Data set on sheets that contain tellurium, with work function and density of states near the Fermi level

This entry records work function and density of states near the Fermi level of 7 sheets that contain tellurium. The values were calculated with r2SCAN, using VASP. Relaxation of the structures had been done with PBE+D3(BJ), ahead of the calculations listed here.

| crystal | form | work function (eV) | DOS within 0.2 eV of the Fermi level (states/eV per atom) |
|---|---|---|---|
| NiTe | 2 layers | 4.692 | 0.7 |
| TaWTe4 | 2 layers | 4.992 | 0.5 |
| ZrHfVTe6 | 2 layers | 5.156 | 0.4 |
| HfVTe4 | 2 layers | 5.147 | 0.3 |
| Hf2TiTe3Se3 | 2 layers | 4.964 | 0.2 |
| ZrTeSe | single layer | 4.930 | 0.2 |
| ZrHf2Te3Se3 | 2 layers | 4.968 | 0.1 |

The highest density of states near the Fermi level was found for NiTe, at 0.7 states/eV per atom. The lowest density of states near the Fermi level was that of ZrHf2Te3Se3, at 0.1 states/eV per atom. Across these crystals, the density of states near the Fermi level showed no clear dependence on the work function. Of the crystals listed, 3 contain selenium. Their mean density of states near the Fermi level was 0.2 states/eV per atom, that of the others 0.5 states/eV per atom.